The table that follows gathers 10 crystals of four elements together with their density and formation energy. The values are not measured but calculated, with MACE-MPA-0 as implemented in MACE. Note that only the mean atomic mass is not calculated here: it is determined by the formula. Some of these crystals exist only on paper, and calculations of this kind cannot settle whether all of them can be made.

| crystal | structure | mean atomic mass (u) | density (g/cm³) | formation energy (eV/atom) |
|---|---|---|---|---|
| CaGeH2O4 | I-42d | 22 | 3.5 | -1.99 |
| Sc3AlGa2N6 | C2/m | 32 | 5.0 | -1.10 |
| Mn4AlGaB4 | Cmmm | 36 | 6.5 | -0.42 |
| ScGa2InO6 | P-3m1 | 40 | 5.6 | -2.36 |
| MnCoNiS4 | Imma | 43 | 4.7 | -0.54 |
| La2ScRuO6 | P4/mmm | 52 | 6.6 | -2.80 |
| ZrHfTi2N4 | Pmmm | 53 | 8.0 | -1.73 |
| BaTi2PbO6 | Pmm2 | 54 | 6.3 | -2.85 |
| Ti2NiIrSi2 | Pmn2_1 | 67 | 7.9 | -0.92 |
| ScIr6AsP3 | P-6 | 124 | 13.7 | -0.51 |

Looking down the table, I see that the crystals with a higher density mostly show a higher mean atomic mass too. Consider Mn4AlGaB4 and MnCoNiS4. The density is 6.5 g/cm³ for Mn4AlGaB4 and 4.7 g/cm³ for MnCoNiS4, so Mn4AlGaB4 has the higher density. Its mean atomic mass, however, is lower: 36 u, as against 43 u. Although its atoms are heavier, MnCoNiS4 is the less dense of the two because they take up more room, with a volume per atom of 15.31 Å³ against 9.15 Å³ for Mn4AlGaB4.